Computed work function and density of states near the Fermi level of films with (111) faces

I ran revPBE calculations in Quantum ESPRESSO 7.5 for 8 films with (111) faces, and the table gives their work function and density of states near the Fermi level. Before these calculations, I relaxed the crystal structures with PBE.

| crystal | crystal structure | film | work function (eV) | DOS within 0.2 eV of the Fermi level (states/eV per atom) |
|---|---|---|---|---|
| Cu(111) | – | 10 Å, Cu at the surface | 4.678 | 0.33 |
| Cu3Pd2(111) | – | 10 Å, Pd at the surface | 5.032 | 0.40 |
| In2Pt(111) | antifluorite | 14.9 Å | 3.926 | 0.47 |
| Cu3Ir2(111) | – | 10 Å, Ir at the surface | 5.609 | 0.79 |
| MnNi3(111) | Cu3Au type | 8.2 Å | 4.615 | 1.02 |
| Ni2Cu3(111) | – | 10 Å, Ni at the surface | 4.958 | 1.02 |
| Co(111) | fcc | 10.2 Å | 4.886 | 1.10 |
| Ru(111) | fcc | 19.8 Å | 4.791 | 1.25 |

The density of states near the Fermi level is highest for Ru(111) (1.25 states/eV per atom) and lowest for Cu(111) (0.33 states/eV per atom). The work function does not follow the density of states near the Fermi level in any clear way here. The 4 crystals that contain copper have a mean density of states near the Fermi level of 0.64 states/eV per atom, the others a mean of 0.96 states/eV per atom.